### Comparing ionisation energy, electron affinity and minimum direct gap across films that contain oxygen

For 6 films that contain oxygen, the ionisation energy, electron affinity and minimum direct gap were calculated with LDA. The calculations were done in VASP. The table shows the results.

```
crystal        crystal structure                    film  ionisation energy (eV)  electron affinity (eV)  minimum direct gap (eV)
Ag2O(111)                  Pn-3m                  10.7 Å                     5.3                    4.83                    0.441
Mg3Cd2O5(110)                  –  8 Å, Cd at the surface                     5.6                    4.76                    0.939
TiO2(001)                 rutile                  11.7 Å                     6.4                    4.14                    2.334
ScInO3(0001)                 R-3                  18.9 Å                     6.5                    3.47                    3.042
MgO(110)                       –  8 Å, Mg at the surface                     5.7                    2.90                    3.093
YClO(101)                 P4/nmm                   9.9 Å                     6.7                    2.46                    4.298
```

In most cases, a larger minimum direct gap goes with a higher ionisation energy. One exception can be seen when MgO(110) is compared with TiO2(001). MgO(110) has the larger minimum direct gap, 3.093 eV against 2.334 eV. But its ionisation energy is lower, 5.7 eV against 6.4 eV.